For 10 elemental crystals, the volume per atom and shear modulus were calculated with PET-OMAD-S in UPET 0.3.1 and collected in the table below.

```
crystal  structure  volume per atom (Å³)  shear modulus (GPa)
C          diamond                  5.61               471.05
Si         diamond                 20.05                50.73
As           Pm-3m                 19.55                44.51
Si          I4/mmm                 21.14                35.58
Ge            Ia-3                 20.86                30.14
Sn         diamond                 34.79                18.45
Sb             bcc                 25.94                15.27
Bi             bcc                 29.88                 8.19
Te           Pm-3m                 31.12                 6.22
Tl             bcc                 28.49                 5.66
```

- A larger volume per atom tended to go with a lower shear modulus in this table.
- Not every pair followed it. Sn had a larger volume per atom than Tl (34.79 Å³ against 28.49 Å³), but a shear modulus of 18.45 GPa, which was higher than the 5.66 GPa of Tl.
- Sn came out with the largest volume per atom (34.79 Å³), while C had the smallest (5.61 Å³).